Below you will find 10 crystals that contain oxygen, each with its mean nearest-neighbour distance, formation energy and density. These numbers were calculated, not measured: the method is MACE-MPA-0+D3(BJ), and the program is MACE 0.3.16.

```json
[
  {"crystal": "ScTaPb2O6", "structure": "Fm-3m", "mean nearest-neighbour distance (Å)": 2.18, "formation energy (eV/atom)": -2.57, "density (g/cm³)": 8.98},
  {"crystal": "SnPbO3", "structure": "Cmcm", "mean nearest-neighbour distance (Å)": 2.18, "formation energy (eV/atom)": -1.64, "density (g/cm³)": 8.68},
  {"crystal": "ZnCdO2", "structure": "Cm", "mean nearest-neighbour distance (Å)": 2.04, "formation energy (eV/atom)": -1.35, "density (g/cm³)": 6.15},
  {"crystal": "Sb4TeSe4O", "structure": "Cm", "mean nearest-neighbour distance (Å)": 2.64, "formation energy (eV/atom)": -0.39, "density (g/cm³)": 6.05},
  {"crystal": "Ba2ZrTiO6", "structure": "P4mm", "mean nearest-neighbour distance (Å)": 2.15, "formation energy (eV/atom)": -3.39, "density (g/cm³)": 5.97},
  {"crystal": "LaScO3", "structure": "I4/mcm", "mean nearest-neighbour distance (Å)": 2.15, "formation energy (eV/atom)": -3.73, "density (g/cm³)": 5.87},
  {"crystal": "Sc3TaO7", "structure": "C222_1", "mean nearest-neighbour distance (Å)": 2.02, "formation energy (eV/atom)": -3.49, "density (g/cm³)": 5.51},
  {"crystal": "La2SO6", "structure": "C2/c", "mean nearest-neighbour distance (Å)": 1.89, "formation energy (eV/atom)": -3.03, "density (g/cm³)": 5.49},
  {"crystal": "Li2CdSiO4", "structure": "C222_1", "mean nearest-neighbour distance (Å)": 1.79, "formation energy (eV/atom)": -2.35, "density (g/cm³)": 3.83},
  {"crystal": "KH2ClO", "structure": "Cmcm", "mean nearest-neighbour distance (Å)": 1.57, "formation energy (eV/atom)": -1.61, "density (g/cm³)": 1.69}
]
```

Of all the crystals in the table, Sb4TeSe4O has the largest mean nearest-neighbour distance, 2.64 Å, and KH2ClO has the smallest, 1.57 Å. Crystals with a larger mean nearest-neighbour distance mostly have a higher density as well.

Sb4TeSe4O and ScTaPb2O6 go against this. With 2.64 Å, Sb4TeSe4O has the larger mean nearest-neighbour distance (for ScTaPb2O6 it is 2.18 Å), but the density of Sb4TeSe4O, 6.05 g/cm³, is lower than that of ScTaPb2O6, 8.98 g/cm³. ScTaPb2O6 and LaScO3 have nearly the same mean nearest-neighbour distance (2.18 Å and 2.15 Å), but clearly different values of the density: 8.98 g/cm³ and 5.87 g/cm³.